Band gap and effective hole mass of crystals of three elements

The table below lists the band gap and effective hole mass of 9 crystals of three elements, as calculated with WC in GPAW. Structural relaxation was carried out earlier with r2SCAN, and the relaxed structures served as input for these calculations. The mean atomic mass listed here is derived from the formula, not computed by the workflow.

```
crystal,structure,band gap (eV),mean atomic mass (u),hole mass (mₑ)
Sr2ZnAs2,I4/mmm,0.34,78,0.36
Cs2CdCl4,I4/mmm,3.03,74,0.78
Ga3As2P,Imm2,0.83,65,0.13
ZnSn2O3,C2/m,1.29,58,0.80
Ga2CdS4,I-4,2.12,54,0.50
RbKH2,P4/mmm,2.73,32,0.93
MgGeN2,I-42d,2.66,31,0.54
Si5SnC6,R3,2.27,28,0.65
SiGeO4,P2_1/c,2.87,27,1.25
```

Of the crystals in the table, SiGeO4 has the largest effective hole mass, at 1.25 mₑ, and Ga3As2P the smallest effective hole mass, at 0.13 mₑ. Comparing the columns shows that a larger band gap mostly accompanies a larger effective hole mass, even if the pattern has exceptions. One exception is ZnSn2O3 compared with MgGeN2. Although the effective hole mass of ZnSn2O3 is larger, at 0.80 mₑ against 0.54 mₑ, its band gap of 1.29 eV is smaller than the 2.66 eV of MgGeN2.